Density of states near the Fermi level, formation energy, volume per atom and Fermi velocity of crystals that contain beryllium

For 7 crystals that contain beryllium, the table gives density of states near the Fermi level, formation energy, volume per atom and Fermi velocity as calculated with PBEsol in GPAW.

```
crystal            DOS within 0.2 eV of the Fermi level (states/eV per atom)  formation energy (eV/atom)  volume per atom (Å³)  mean Fermi velocity (×10⁵ m/s)
BeGeSb2 (P3m1)                                                         0.160                       0.105                  24.9                           4.942
BeGeBi2 (P3m1)                                                         0.190                       0.279                  27.5                           5.191
Be3Ni (I4/mmm)                                                         0.248                      −0.299                   8.4                           6.778
BeTe (rock salt)                                                       0.304                       0.081                  18.6                           6.910
BeAu (R-3m)                                                            0.319                       0.030                  13.4                           9.397
HfBe2Co (Heusler)                                                      0.449                      −0.174                  11.4                           4.325
TiBeTeC (R3m)                                                          0.647                       0.275                  15.0                           3.396
```

The volume per atom mostly rises with the formation energy: a higher formation energy tends to mean a larger volume per atom. Compare TiBeTeC with BeGeSb2: formation energy 0.275 eV/atom against 0.105 eV/atom, volume per atom 15.0 Å³ against 24.9 Å³. The formation energy of TiBeTeC is higher, and still its volume per atom is smaller. BeGeBi2 has the largest volume per atom, 27.5 Å³, and Be3Ni the smallest, 8.4 Å³.